Band gaps for crystals that contain nitrogen

The table lists band gaps for 11 crystals that contain nitrogen, calculated with HSE06 in VASP 6.6.1. The crystal structures were relaxed beforehand with PBE. Unlike the other columns, mean atomic mass needs no calculation beyond the formula.

| crystal | structure | band gap (eV) | mean atomic mass (u) |
|---|---|---|---|
| GaIn5N6 | Cm | 0.6 | 60.7 |
| AlGaSbN | Pmm2 | 0.0 | 58.1 |
| Sc2BiN3 | Immm | 1.2 | 56.8 |
| GaInN2 | Pmn2_1 | 1.4 | 53.1 |
| LuSc2N3 | Immm | 0.9 | 51.2 |
| YSc2InN4 | I-4m2 | 1.8 | 43.7 |
| Al2GaInN4 | P3m1 | 2.3 | 36.8 |
| Sc3AlGa2N6 | P3m1 | 3.7 | 32.1 |
| Al3InN4 | P3m1 | 2.5 | 31.5 |
| AlN | WC type | 1.2 | 20.5 |
| Si3N4 | P31c | 6.1 | 20.0 |

A lower mean atomic mass is mostly found in crystals whose band gap is larger. Al2GaInN4 does not fit this trend. Its band gap is larger than that of AlN (2.3 eV against 1.2 eV), yet its mean atomic mass is higher (36.8 u against 20.5 u). The largest band gap belongs to Si3N4 (6.1 eV), the smallest to AlGaSbN (0.0 eV).